I used UPET with PET-OMat-S to calculate the substitution energy and distance to the site's neighbours of 15 point defects in crystals that contain silver. The table collects the results.

```
crystal	crystal structure	defect	substitution energy (eV)	mean distance to neighbours (Å)
AgPt3	Cu3Au type	Ti-doped, cell of 32 atoms	-4.05	2.7705
TiZn3AgP4	P-43m	S-doped, cell of 36 atoms	-1.58	2.5581
MgAg	P4/mmm	Au-doped, +1.5% biaxial strain in the (001) plane, cell of 32 atoms	-0.78	3.0828
MgAlAg2	Heusler	Au-doped, cell of 32 atoms	-0.72	2.7936
LaAgO2	R-3m	Hf-doped, cell of 28 atoms	-0.35	2.1268
Ag	fcc	Pd-doped, cell of 27 atoms	-0.26	2.9154
GaInAg2Te4	I-4	Ti-doped, cell of 40 atoms	-0.17	2.6670
LiAg	R-3m	In-doped, cell of 32 atoms	-0.13	2.9149
ZnAg2I4	Pmn2_1	Cd-doped, cell of 28 atoms	0.00	2.8382
AlAg	R-3m	Cu-doped, cell of 32 atoms	0.03	2.8189
Ba2AgSi3	Fddd	Ga-doped, cell of 24 atoms	0.08	2.5078
Na3In2Ag	Fd-3m	Cd-doped, cell of 24 atoms	0.12	3.0514
CdAg2SiS4	Pmn2_1	Ge-doped, cell of 32 atoms	0.93	2.2558
Al2CoAg	P4/mmm	Sn-doped, cell of 32 atoms	1.32	2.6160
Mg2InAgS4	I-42m	Ga-doped, cell of 40 atoms	1.85	2.3407
```

There is no clear tendency linking the distance to the site's neighbours with the substitution energy among these crystals. The crystals Ti-doped AgPt3 and Au-doped MgAlAg2 have nearly the same distance to the site's neighbours (2.7705 Å and 2.7936 Å), but their substitution energy differs clearly: -4.05 eV against -0.72 eV. In this table the highest substitution energy belongs to Ga-doped Mg2InAgS4, with 1.85 eV, and the lowest substitution energy to Ti-doped AgPt3, with -4.05 eV. The defects are neutral, and their energies are for atoms exchanged with the pure elements.